Calculated distance to the site's neighbours and change in volume per atom of point defects in crystals that contain tin

This table covers 11 point defects in crystals that contain tin. Their distance to the site's neighbours and change in volume per atom were calculated with PET-OMAD-S using UPET.

```
crystal,crystal structure,defect,mean distance to neighbours (Å),change in volume (%)
Si7SnC8,F-43m,"Al-doped, cell of 32 atoms",2.01,0.9
Si4Sn,R-3m,"P-doped, cell of 30 atoms",2.38,-0.4
ZnSnAs2,I-42d,"P-doped, cell of 32 atoms",2.46,-0.8
Si4GeSn3,P3m1,8.33% In,2.54,0.0
BeSnAs2,I-42d,25% In,2.61,-0.2
SiSn,R-3m,"Sb-doped, cell of 28 atoms",2.79,2.8
CuAu3Sn4,P2/m,8.33% Ga,2.80,0.2
CuAg2Pd3Sn2,Pmm2,25% As,2.80,-1.3
LiLaSnP2,Pmmm,25% Hf,2.82,-3.0
CuAuSn2,P3m1,5.56% Pb,2.85,0.6
Na2HgSn,F-43m,"Al-doped, cell of 32 atoms",3.10,-0.2
```

The change in volume per atom ranges from -3.0 % for LiLaSnP2 with 25% Hf to 2.8 % for Sb-doped SiSn. No clear relation between distance to the site's neighbours and change in volume per atom appears in this table.

Close in distance to the site's neighbours at 2.79 Å and 2.82 Å, Sb-doped SiSn and LiLaSnP2 with 25% Hf stand well apart in change in volume per atom, at 2.8 % and -3.0 %. Split by whether they contain silicon, the crystals give mean changes in volume per atom of 0.8 % for the 4 that do and -0.7 % for the others.